Values of maximum zone-centre phonon frequency without LO shift and extinction coefficient at 193 nm are given for 10 crystals with the cubic perovskite structure. All were calculated with PBEsol in VASP.

```json
[
  {"crystal": "BaNbO3", "max. phonon at Γ, no LO shift (cm⁻¹)": 531.53, "extinction coefficient at 193 nm": 0.46},
  {"crystal": "NaCdF3", "max. phonon at Γ, no LO shift (cm⁻¹)": 461.70, "extinction coefficient at 193 nm": 0.49},
  {"crystal": "BaMoO3", "max. phonon at Γ, no LO shift (cm⁻¹)": 560.94, "extinction coefficient at 193 nm": 0.66},
  {"crystal": "GeSnO3", "max. phonon at Γ, no LO shift (cm⁻¹)": 757.89, "extinction coefficient at 193 nm": 1.32},
  {"crystal": "HfGeO3", "max. phonon at Γ, no LO shift (cm⁻¹)": 647.73, "extinction coefficient at 193 nm": 1.56},
  {"crystal": "SnPbO3", "max. phonon at Γ, no LO shift (cm⁻¹)": 677.26, "extinction coefficient at 193 nm": 1.86},
  {"crystal": "PbZrO3", "max. phonon at Γ, no LO shift (cm⁻¹)": 556.25, "extinction coefficient at 193 nm": 2.17},
  {"crystal": "PbTiO3", "max. phonon at Γ, no LO shift (cm⁻¹)": 486.58, "extinction coefficient at 193 nm": 2.26},
  {"crystal": "HfPbO3", "max. phonon at Γ, no LO shift (cm⁻¹)": 579.95, "extinction coefficient at 193 nm": 2.29},
  {"crystal": "TiGeO3", "max. phonon at Γ, no LO shift (cm⁻¹)": 579.32, "extinction coefficient at 193 nm": 2.36}
]
```

The maximum zone-centre phonon frequency without LO shift is highest for GeSnO3 (757.89 cm⁻¹) and lowest for NaCdF3 (461.70 cm⁻¹). The data give no consistent trend of maximum zone-centre phonon frequency without LO shift with extinction coefficient at 193 nm. Among the 3 crystals that contain germanium, the maximum zone-centre phonon frequency without LO shift averages 661.65 cm⁻¹. The other crystals average 550.60 cm⁻¹.